### Crystals of space group Pmn2_1 compared by Poisson's ratio, Young's modulus and Debye temperature

Below you will find 15 crystals of space group Pmn2_1, each with its Poisson's ratio, Young's modulus and Debye temperature. These numbers were calculated, not measured: the method is SevenNet-l3i5, and the program is SevenNet.

| crystal | Poisson's ratio | Young's modulus (GPa) | elastic Debye temperature (K) |
|---|---|---|---|
| ZrGeO4 | 0.2975 | 241.95 | 608 |
| Ti2NiPtSi2 | 0.3313 | 177.15 | 400 |
| MnFeCo2P2 | 0.3044 | 155.70 | 428 |
| SrIr2PbO6 | 0.3617 | 144.09 | 329 |
| SrRu2PbO6 | 0.3578 | 140.89 | 371 |
| ZnNiB | 0.3740 | 139.13 | 412 |
| FeTeS | 0.3372 | 133.89 | 347 |
| NiRuGe2 | 0.3635 | 131.87 | 324 |
| PdPtGe2 | 0.4040 | 69.53 | 197 |
| Zn2GaAgS4 | 0.3395 | 61.36 | 280 |
| La2SeSO | 0.3402 | 57.79 | 228 |
| Mg2GaAgS4 | 0.3494 | 50.49 | 284 |
| Li2ZnSiS4 | 0.3115 | 48.71 | 338 |
| Cu2HgSiTe4 | 0.3302 | 45.12 | 180 |
| PbSO4 | 0.2535 | 42.16 | 234 |

Crystals with a higher Young's modulus mostly have a higher Debye temperature as well. PdPtGe2 and Li2ZnSiS4 go against this. With 69.53 GPa, PdPtGe2 has the higher Young's modulus (for Li2ZnSiS4 it is 48.71 GPa), but the Debye temperature of PdPtGe2, 197 K, is lower than that of Li2ZnSiS4, 338 K. If you take only the 6 crystals that contain sulfur, their Young's modulus averages 65.73 GPa, compared with 138.38 GPa for the rest. The Young's modulus runs from 42.16 GPa for PbSO4 up to 241.95 GPa for ZrGeO4.